Density of states near the Fermi level, work function and net spin moment per atom of films with (001) faces

The table lists 10 films with (001) faces. For each crystal it gives the density of states near the Fermi level, work function and net spin moment per atom. All values were calculated with revPBE in SIESTA. A separate relaxation with PBE gave the crystal structures.

```json
[
  {"crystal": "Mn3FeB4(001)", "crystal structure": "–", "film": "8 Å, Fe at the surface", "DOS within 0.2 eV of the Fermi level (states/eV per atom)": 0.62, "work function (eV)": 4.4, "net moment per atom (μB)": 0.926},
  {"crystal": "Co(001)", "crystal structure": "fcc", "film": "8.8 Å", "DOS within 0.2 eV of the Fermi level (states/eV per atom)": 1.17, "work function (eV)": 4.0, "net moment per atom (μB)": 1.745},
  {"crystal": "MnB(001)", "crystal structure": "–", "film": "8 Å, Mn at the surface", "DOS within 0.2 eV of the Fermi level (states/eV per atom)": 0.68, "work function (eV)": 4.5, "net moment per atom (μB)": 0.828},
  {"crystal": "Mn3CrB4(001)", "crystal structure": "–", "film": "8 Å, Cr at the surface", "DOS within 0.2 eV of the Fermi level (states/eV per atom)": 0.67, "work function (eV)": 4.2, "net moment per atom (μB)": 0.653},
  {"crystal": "TiVSi4(001)", "crystal structure": "P2/c", "film": "6.1 Å", "DOS within 0.2 eV of the Fermi level (states/eV per atom)": 0.61, "work function (eV)": 4.1, "net moment per atom (μB)": 0.152},
  {"crystal": "Mn3CoB4(001)", "crystal structure": "–", "film": "8 Å, Co at the surface", "DOS within 0.2 eV of the Fermi level (states/eV per atom)": 0.61, "work function (eV)": 4.6, "net moment per atom (μB)": 0.759},
  {"crystal": "Mn2AlSb(001)", "crystal structure": "P2_1", "film": "4.9 Å", "DOS within 0.2 eV of the Fermi level (states/eV per atom)": 0.63, "work function (eV)": 4.0, "net moment per atom (μB)": 1.591},
  {"crystal": "VO2(001)", "crystal structure": "C2/m", "film": "18.5 Å", "DOS within 0.2 eV of the Fermi level (states/eV per atom)": 0.42, "work function (eV)": 4.5, "net moment per atom (μB)": 0.333},
  {"crystal": "HfFe2Ni2As2(001)", "crystal structure": "–", "film": "8 Å, Fe at the surface", "DOS within 0.2 eV of the Fermi level (states/eV per atom)": 0.94, "work function (eV)": 3.9, "net moment per atom (μB)": 0.823},
  {"crystal": "Fe4Ni(001)", "crystal structure": "I4/mmm", "film": "7.1 Å", "DOS within 0.2 eV of the Fermi level (states/eV per atom)": 1.30, "work function (eV)": 3.1, "net moment per atom (μB)": 2.398}
]
```

The net spin moment per atom mostly grows with the density of states near the Fermi level. A few crystals may break this pattern. HfFe2Ni2As2(001) and Mn2AlSb(001) go against this tendency. HfFe2Ni2As2(001) has the higher density of states near the Fermi level, 0.94 states/eV per atom against 0.63 states/eV per atom. Yet its net spin moment per atom is smaller, 0.823 μB against 1.591 μB.

Another exception follows from Mn3CrB4(001) and Mn3FeB4(001). For Mn3CrB4(001), the density of states near the Fermi level is 0.67 states/eV per atom. For Mn3FeB4(001), it is 0.62 states/eV per atom. So Mn3CrB4(001) has the higher density of states near the Fermi level. The net spin moment per atom of Mn3CrB4(001), however, is smaller: 0.653 μB against 0.926 μB. The net spin moment per atom ranges from 0.152 μB to 2.398 μB. The low end is TiVSi4(001). The high end is Fe4Ni(001).